We calculated the minimum direct gaps of 7 crystals that contain nitrogen with PBE, using CP2K 2026.2. The results are shown in the table below. Before these calculations, the crystal structures had been relaxed with PBEsol. We should keep in mind that the mean atomic mass is not a calculated result. It is simply read off from the formula.

```
crystal,structure,minimum direct gap (eV),mean atomic mass (u)
ZnGe2SnN4,Cm,0.84,48.17
Y3AlN4,R-3m,1.10,43.72
Li6AsN,P-6m2,1.15,16.32
Zr3Si3N8,C2,1.56,33.57
ZrSi2N4,P2_1/m,1.88,29.06
LiMgN,Pnma,2.34,15.08
TiSiN2O,Cc,2.46,23.99
```

There is a tendency in the table: where the mean atomic mass is higher, the minimum direct gap is usually smaller. It is a tendency, not a strict law, so some crystals may not follow it. One exception is given by ZrSi2N4 and Li6AsN, with values of mean atomic mass of 29.06 u and 16.32 u and values of minimum direct gap of 1.88 eV and 1.15 eV. Here the crystal with the higher mean atomic mass, ZrSi2N4, has the larger minimum direct gap. Of all the crystals in the table, TiSiN2O has the largest minimum direct gap, at 2.46 eV, and ZnGe2SnN4 has the smallest minimum direct gap, at 0.84 eV.